### Calculated work function and density of states near the Fermi level of films with (100) faces

The table below lists the work function and density of states near the Fermi level of 14 films with (100) faces, all calculated with PBEsol in VASP.

```
crystal	crystal structure	film	work function (eV)	DOS within 0.2 eV of the Fermi level (states/eV per atom)
NbGeSb(100)	P4/nmm	7.4 Å	4.38	0.802
Fe2Ni(100)	C2/m	18.4 Å	5.00	0.945
NbWSi2Ge2(100)	–	12 Å, Ge at the surface	4.29	0.567
PtGe2(100)	Pnnm	8.6 Å	4.87	0.640
YVAl6(100)	I4mm	4.0 Å	3.88	0.897
Al2Cd(100)	–	7 Å, Cd at the surface	4.05	0.412
AlGaNi4Re2(100)	C2/m	7.1 Å	4.77	1.337
ZrTi4N5(100)	C2/m	4.4 Å	4.11	0.489
Ni2Cu3(100)	C2/m	7.2 Å	4.89	1.267
CrMoP4(100)	–	7 Å, Mo at the surface	4.55	0.543
Ni5Pt(100)	C2/m	12.2 Å	5.21	1.704
Al6In(100)	C2/m	14.2 Å	4.03	0.441
WMoN(100)	I-4m2	8.5 Å	4.14	0.548
TaNb3V2C6(100)	C2/m	13.8 Å	4.21	0.459
```

Of all the crystals in the table, Ni5Pt(100) shows the largest work function (5.21 eV) and YVAl6(100) the smallest (3.88 eV). There is a general tendency for the work function to be larger in crystals whose density of states near the Fermi level is higher. YVAl6(100) and CrMoP4(100) go against this: YVAl6(100) has the higher density of states near the Fermi level of the two (0.897 states/eV per atom against 0.543 states/eV per atom), yet its work function is smaller (3.88 eV against 4.55 eV). A mean work function of 4.97 eV is found for the 4 crystals that contain nickel, against 4.25 eV for all other entries.